Listed below are the minimum direct gaps of 8 crystals that contain sulfur, as calculated with rVV10 in VASP 6.6.1. Unlike the other columns, the mean atomic mass is simply worked out from the formula.

| crystal | structure | mean atomic mass (u) | minimum direct gap (eV) |
|---|---|---|---|
| GeSnSeS | Pm | 75.59 | 0.86 |
| HfSn4S10 | P-3m1 | 64.93 | 1.38 |
| GeSnBi4S8 | C2/m | 91.70 | 0.59 |
| Bi4Se3S3 | Pm | 116.90 | 1.06 |
| Hf3TiSe3S5 | P3m1 | 81.71 | 0.28 |
| NiPS3 | C2/m | 37.17 | 0.83 |
| PTeS2 | P1 | 55.67 | 0.85 |
| Ge2SeS | Amm2 | 64.07 | 0.88 |

In this table, the minimum direct gap and the mean atomic mass show no clear relation. Of all crystals here, Hf3TiSe3S5 comes out with the smallest minimum direct gap, 0.28 eV. At the other end is HfSn4S10, with 1.38 eV.